Record of surface energy and mean nearest-neighbour distance for films that contain titanium

The table below lists the surface energy and mean nearest-neighbour distance of 8 films that contain titanium, all calculated with rigid-ion Morse in LAMMPS.

| crystal | crystal structure | film | surface energy (J/m²) | mean nearest-neighbour distance (Å) |
|---|---|---|---|---|
| Sr2ZrTiO6(100) | I4/m | 8.4 Å | 1.72 | 2.05 |
| BaSrTiO4(100) | I4mm | 5.9 Å | 1.10 | 2.15 |
| ZrTi3O8(010) | Cmmm | 10.0 Å | 1.85 | 1.92 |
| MgTi2O5(001) | Cmcm | 9.9 Å | 1.41 | 1.84 |
| TiGeO4(100) | Cmmm | 9.6 Å | 1.91 | 1.85 |
| TiSiO4(100) | Cmmm | 15.6 Å | 1.96 | 1.80 |
| ZrTiO4(100) | C2/m | 10.1 Å | 1.63 | 1.96 |
| Ba2TiO4(001) | I4/mmm | 6.7 Å | 0.63 | 2.23 |

In most cases, a crystal with a higher surface energy showed a smaller mean nearest-neighbour distance. Against this tendency, the mean nearest-neighbour distance of Sr2ZrTiO6(100) (2.05 Å) was larger than that of MgTi2O5(001) (1.84 Å), even though Sr2ZrTiO6(100) had the higher surface energy (1.72 J/m² against 1.41 J/m²). Of the crystals in the table, Ba2TiO4(001) had the largest mean nearest-neighbour distance (2.23 Å) and TiSiO4(100) the smallest mean nearest-neighbour distance (1.80 Å).